## Crystals that contain magnesium, with calculated shear modulus, maximum zone-centre phonon frequency without LO shift and elastic constant C12

Each row of the table is one of 8 crystals that contain magnesium, and the columns give its shear modulus, maximum zone-centre phonon frequency without LO shift and elastic constant C12. The numbers were calculated in UPET 0.3.1 with PET-MAD-S 1.6. Not every crystal here is known to be makeable. These calculations cannot show that, and some of the entries exist only on paper.

```
crystal             shear modulus (GPa)  max. phonon at Γ, no LO shift (cm⁻¹)  C12 (GPa)
Rb2Mg2SbP (P4mm)                   18.1                                 296.5          7
MgSn2P2 (R-3m)                     29.2                                 288.4         29
Mg5Te3Se2 (R-3m)                   35.7                                 302.0         29
RbMg2TlF6 (P4/mmm)                 46.5                                 434.5         43
Mg5Hg3SeS7 (P3m1)                  17.1                                 390.2         47
Mg4TiN4 (P-43m)                    82.8                                 629.7         71
MgNi (CsCl type)                   30.8                                 290.8         82
Mg4Bi2O9 (P-3c1)                   78.0                                 650.9        100
```

- Mg4Bi2O9 has the highest maximum zone-centre phonon frequency without LO shift in the table, at 650.9 cm⁻¹. The lowest maximum zone-centre phonon frequency without LO shift belongs to MgSn2P2, at 288.4 cm⁻¹.
- Across the table, a higher shear modulus tends to go with a higher maximum zone-centre phonon frequency without LO shift.
- Compare MgNi with Mg5Hg3SeS7. Although MgNi has the higher shear modulus (30.8 GPa, against 17.1 GPa), its maximum zone-centre phonon frequency without LO shift of 290.8 cm⁻¹ is lower than the 390.2 cm⁻¹ of Mg5Hg3SeS7.